We calculated the defect formation energy and maximum shift of a host atom of 12 point defects in crystals that contain sulfur. The method was PBE+D3(BJ). The program was GPAW. The results are collected in the table below.

| crystal | crystal structure | defect | defect formation energy (eV) | max. shift of a host atom (Å) |
|---|---|---|---|---|
| TaWS4 | P-6m2 | F interstitial, cell of 25 atoms | -0.3 | 0.646 |
| NbW2MoS8 | P3m1 | Mo-on-W antisite (site 1 of 2), cell of 36 atoms | -0.2 | 0.005 |
| ZrHfTi2S8 | P3m1 | H interstitial, cell of 37 atoms | 0.0 | 0.194 |
| WMoSe2S2 | P3m1 | W-on-Mo antisite (next to 6 Se), cell of 36 atoms | 0.4 | 0.005 |
| Ga8Te3Se3S2 | P3m1 | Ga vacancy (site 2 of 8), cell of 47 atoms | 1.6 | 0.904 |
| Sn2SeS3 | P3m1 | Se-on-Sn antisite (next to 3 S and 3 Se), −1% biaxial strain in the (0001) plane, cell of 24 atoms | 1.7 | 0.042 |
| WMoTeS3 | P3m1 | Te vacancy, cell of 23 atoms | 1.7 | 0.088 |
| TaFeS4 | P-6m2 | S vacancy (next to 3 Ta), cell of 23 atoms | 3.2 | 0.289 |
| ZrTaS4 | P2/m | S vacancy (next to 1 Ta and 2 Zr), cell of 23 atoms | 3.5 | 0.413 |
| W4SeS7 | P3m1 | S vacancy (site 1 of 7), cell of 47 atoms | 3.6 | 0.049 |
| NbW3S8 | P-6m2 | S vacancy (site 2 of 4), cell of 35 atoms | 3.6 | 0.028 |
| HfSeS | P3m1 | Se vacancy (site 2 of 3), cell of 35 atoms | 3.8 | 0.061 |

The maximum shift of a host atom and the defect formation energy do not follow each other in any clear way. Knowing one does not tell you the other in this table. Some crystals contain molybdenum. There are 3 of them. On average, their defect formation energy is 0.6 eV. For the others, the average is 2.3 eV.

Two points about the defects. They carry no charge. Their energies are for atoms exchanged with the pure elements.